Calculations with EV93 in VASP 6.6.1 give the band gaps shown here. The set holds 6 crystals that contain titanium. The geometry was not relaxed here. That step used r2SCAN beforehand. The mean atomic mass is not a calculated result. It follows from the formula.

```
crystal     structure  band gap (eV)  mean atomic mass (u)
TiIrO3            R3c           0.00                    58
Zr2Ti2SeS7         Cm           0.24                    48
HfTi4N4          I4/m           0.00                    47
TiRuO3            R3c           0.55                    39
Ti2SiGeO8       I-4m2           2.78                    27
TiSiC2         P6_3mc           1.14                    25
```

There is a tendency here. Crystals with a higher mean atomic mass mostly show a smaller band gap. Zr2Ti2SeS7 goes against this. Its mean atomic mass is higher than that of HfTi4N4, 48 u against 47 u. Yet its band gap is larger: 0.24 eV against 0.00 eV.